Antimony-doped crystals, calculated substitution energy and maximum gap near the Fermi level

The table below lists the substitution energy and maximum gap near the Fermi level of 18 antimony-doped crystals, calculated with PBEsol in Quantum ESPRESSO 7.5.

| crystal | crystal structure | defect | substitution energy (eV) | max. gap near the Fermi level (eV) |
|---|---|---|---|---|
| SnC | wurtzite | Sb-doped, cell of 36 atoms | 1.81 | 0.93 |
| Al3CuAs2Se2 | P-4m2 | Sb-doped, cell of 32 atoms | 0.93 | 0.74 |
| CaMg2Bi2 | P-3m1 | Sb-doped, cell of 30 atoms | -0.37 | 0.58 |
| MgCdSeS | Pmm2 | Sb-doped, cell of 24 atoms | 3.30 | 0.66 |
| RbKSe3 | P1 | Sb-doped, cell of 30 atoms | 1.30 | 0.77 |
| Zn3CdSe4 | P-43m | Sb-doped, cell of 32 atoms | 3.05 | 0.77 |
| CaGeN2 | I-42d | Sb-doped, cell of 32 atoms | 3.10 | 1.75 |
| AlP | wurtzite | Sb-doped, cell of 36 atoms | 1.36 | 1.64 |
| SiSn3S8 | – | Sb-doped, sheet, cell of 24 atoms | 0.93 | 0.66 |
| W2MoSe2S4 | – | Sb-doped, sheet, cell of 27 atoms | 2.17 | 1.53 |
| Si2SnN4 | P2_1/m | Sb-doped, cell of 28 atoms | 5.77 | 1.26 |
| Mg3Al2O6 | R3m | Sb-doped, cell of 44 atoms | 6.50 | 1.71 |
| KMgF3 | cubic perovskite | Sb-doped, cell of 40 atoms | 8.90 | 4.69 |
| Si2N2O | Cmc2_1 | Sb-doped, cell of 30 atoms | 6.32 | 2.25 |
| NaPt2Se3 | P6_3mc | Sb-doped, cell of 24 atoms | 1.12 | 0.34 |
| LiTaO3 | R3c | Sb-doped, cell of 70 atoms | 5.35 | 3.79 |
| Mg2SiGeN4 | P2_1 | Sb-doped, cell of 32 atoms | 6.05 | 2.43 |
| Ag3AsS3 | R3c | Sb-doped, cell of 28 atoms | -0.28 | 0.74 |

Crystals with a larger maximum gap near the Fermi level mostly had a higher substitution energy as well, though not in every case. The trend did not hold for Sb-doped AlP and Sb-doped MgCdSeS: Sb-doped AlP had the larger maximum gap near the Fermi level (1.64 eV, against 0.66 eV for Sb-doped MgCdSeS), but its substitution energy, 1.36 eV, was lower than that of Sb-doped MgCdSeS, 3.30 eV.

Defect energies are for neutral defects, with atoms exchanged with the pure elements.